Calculated formation energy and minimum optical phonon frequency for crystals of space group P-4m2

Calculated formation energy and minimum optical phonon frequency for 19 crystals of space group P-4m2 (SevenNet-0, SevenNet 0.13.0).

```json
[
  {"crystal": "SiSnC2", "formation energy (eV/atom)": 0.3074, "min. optical phonon at Γ (cm⁻¹)": 235},
  {"crystal": "Fe2Co3Cu3", "formation energy (eV/atom)": 0.1053, "min. optical phonon at Γ (cm⁻¹)": 98},
  {"crystal": "La2FeMoPb2", "formation energy (eV/atom)": -0.0168, "min. optical phonon at Γ (cm⁻¹)": -65},
  {"crystal": "InBP2", "formation energy (eV/atom)": -0.0330, "min. optical phonon at Γ (cm⁻¹)": 133},
  {"crystal": "TiTaCo3Ru3", "formation energy (eV/atom)": -0.2198, "min. optical phonon at Γ (cm⁻¹)": 78},
  {"crystal": "Zn2PCl", "formation energy (eV/atom)": -0.2738, "min. optical phonon at Γ (cm⁻¹)": -113},
  {"crystal": "Li2TaSe2", "formation energy (eV/atom)": -0.5019, "min. optical phonon at Γ (cm⁻¹)": 61},
  {"crystal": "ZnHgO2", "formation energy (eV/atom)": -0.8152, "min. optical phonon at Γ (cm⁻¹)": 42},
  {"crystal": "Th2AsPTe2", "formation energy (eV/atom)": -1.1986, "min. optical phonon at Γ (cm⁻¹)": -64},
  {"crystal": "TaInN2F2", "formation energy (eV/atom)": -1.3043, "min. optical phonon at Γ (cm⁻¹)": -69},
  {"crystal": "Ba3Ca3InBiO2", "formation energy (eV/atom)": -1.4904, "min. optical phonon at Γ (cm⁻¹)": -46},
  {"crystal": "YTaN2F2", "formation energy (eV/atom)": -2.1893, "min. optical phonon at Γ (cm⁻¹)": -107},
  {"crystal": "ScTaN2F2", "formation energy (eV/atom)": -2.2115, "min. optical phonon at Γ (cm⁻¹)": -65},
  {"crystal": "Si3SnO8", "formation energy (eV/atom)": -2.4096, "min. optical phonon at Γ (cm⁻¹)": -132},
  {"crystal": "YNbO4", "formation energy (eV/atom)": -2.8989, "min. optical phonon at Γ (cm⁻¹)": -139},
  {"crystal": "ScNbO4", "formation energy (eV/atom)": -2.9008, "min. optical phonon at Γ (cm⁻¹)": -113},
  {"crystal": "Zr2HfSiO8", "formation energy (eV/atom)": -2.9392, "min. optical phonon at Γ (cm⁻¹)": -253},
  {"crystal": "LuNbO4", "formation energy (eV/atom)": -2.9748, "min. optical phonon at Γ (cm⁻¹)": -120},
  {"crystal": "ScTaO4", "formation energy (eV/atom)": -3.0746, "min. optical phonon at Γ (cm⁻¹)": -125}
]
```

The minimum optical phonon frequency broadly follows the formation energy: a higher formation energy usually comes with a higher minimum optical phonon frequency. Zn2PCl goes against this: its formation energy is higher than that of Ba3Ca3InBiO2 (-0.2738 eV/atom against -1.4904 eV/atom), yet its minimum optical phonon frequency of -113 cm⁻¹ is lower than the -46 cm⁻¹ of Ba3Ca3InBiO2. La2FeMoPb2 and Li2TaSe2 also go against the trend. La2FeMoPb2 has the higher formation energy (-0.0168 eV/atom against -0.5019 eV/atom), yet its minimum optical phonon frequency is lower (-65 cm⁻¹ against 61 cm⁻¹). For the 8 entries that contain oxygen, the mean minimum optical phonon frequency comes to -111 cm⁻¹, against 11 cm⁻¹ for the others. SiSnC2 has the highest minimum optical phonon frequency, at 235 cm⁻¹. Zr2HfSiO8 has the lowest, at -253 cm⁻¹. Where the table shows a negative frequency, read it as imaginary. It indicates that the structure is unstable in this form.